This table holds the minimum direct gaps that I calculated for 6 crystals of three elements. The calculations were done with r2SCAN+D3(BJ) in VASP. The geometries had been relaxed with rev-vdW-DF2 before I ran these calculations. The mean atomic mass is given by the formula and was not part of the calculations.

| crystal | mean atomic mass (u) | minimum direct gap (eV) |
|---|---|---|
| ZnHgS2 (P-3m1) | 82.5 | 0.8 |
| As4Te3S3 (Cm) | 77.9 | 0.6 |
| HgZnTe2 (C2/m) | 130.3 | 0.2 |
| ZnSnO2 (Pm) | 54.0 | 0.9 |
| ZnHgSe2 (P-3m1) | 106.0 | 0.7 |
| CuBiO2 (Pma2) | 76.1 | 1.3 |

Of all the crystals, CuBiO2 has the largest minimum direct gap, at 1.3 eV, and HgZnTe2 has the smallest, at 0.2 eV. On the whole, a higher mean atomic mass goes with a smaller minimum direct gap in this table. This does not hold for ZnHgS2 and As4Te3S3. Although ZnHgS2 has the higher mean atomic mass (82.5 u against 77.9 u), its minimum direct gap of 0.8 eV is larger than that of As4Te3S3, 0.6 eV.